### Table of density of states near the Fermi level and work function for films that contain niobium

This table gives density of states near the Fermi level and work function for 15 films that contain niobium. The values are not measured. They were calculated with PBEsol, using GPAW 26.7.0.

```
crystal              crystal structure                     film  DOS within 0.2 eV of the Fermi level (states/eV per atom)  work function (eV)
TiNb2CN2(010)                     Imm2                    6.5 Å                                                      0.385               3.127
NbC(110)                             –  13 Å, Nb at the surface                                                      0.446               3.921
NbIrSi(100)                       Pnma                    6.4 Å                                                      0.528               4.879
NbS2(001)                       rutile                    8.2 Å                                                      0.543               4.792
Ta2NbTe6(010)                     C2/m                    7.2 Å                                                      0.548               4.874
ScNbSi4(110)                      F222                    4.2 Å                                                      0.615               3.701
NbW2(10-10)                      P-3m1                   11.7 Å                                                      0.632               4.285
Ta5NbC6(100)                      C2/m                    4.7 Å                                                      0.676               4.263
Ta2NbSi2Ge4(001)                     –  13 Å, Ge at the surface                                                      0.682               4.380
NbCr2B3(001)                         –   9 Å, Nb at the surface                                                      0.688               3.818
NbW3Mo(100)                          –  13 Å, Nb at the surface                                                      0.694               3.726
TaNbN2(11-20)                    P-6m2                    4.4 Å                                                      0.734               4.148
NbWMo2(010)                       Cmmm                    9.0 Å                                                      0.767               4.676
Ti2Ta2NbSi2Ge2(001)                  –  13 Å, Ti at the surface                                                      0.951               4.882
NbMn(010)                            –  11 Å, Mn at the surface                                                      1.096               4.529
```

NbMn(010) has the highest density of states near the Fermi level, 1.096 states/eV per atom. TiNb2CN2(010) has the lowest, 0.385 states/eV per atom. Knowing the density of states near the Fermi level of a crystal in this table does not tell us much about its work function. The 3 crystals that contain carbon have a mean density of states near the Fermi level of 0.502 states/eV per atom. The mean for the other crystals is 0.707 states/eV per atom.